Below you will find 11 crystals that contain nitrogen, together with their elastic constant C12 and elastic constant C11. These numbers were calculated using UPET and PET-OMat-S.

```
crystal,structure,C12 (GPa),C11 (GPa)
KCrCuN2,P-4m2,47.6,124.6
Mg3ZnC4N8,R-3m,38.4,128.7
KVCuN2,P-4m2,75.7,160.1
Y2ScAlIn4N8,P3m1,90.5,187.5
AlIn3N4,P-43m,106.3,191.5
NiSnN2,P3m1,128.4,233.2
AlGa2In3N6,P3m1,90.6,241.0
VMoN2,P3m1,194.7,256.7
GaFe3N,Pm-3m,53.6,320.0
TiCdN2,R-3m,127.9,360.8
Zr2HfCN2,I4/mmm,169.0,432.4
```

There is a tendency here: the higher the elastic constant C12, the higher the elastic constant C11. It does not hold for every pair. Compare AlIn3N4 with GaFe3N. Although AlIn3N4 has the higher elastic constant C12 of the two (106.3 GPa and 53.6 GPa), its elastic constant C11 of 191.5 GPa is lower than the 320.0 GPa of GaFe3N. Comparing VMoN2 with TiCdN2 gives another counter-example. Of the two, VMoN2 has the higher elastic constant C12, 194.7 GPa rather than 127.9 GPa, and yet the elastic constant C11 of VMoN2, 256.7 GPa, is lower than the 360.8 GPa found for TiCdN2.

These results do not show whether each crystal can be made in practice, and some of them are known only on paper.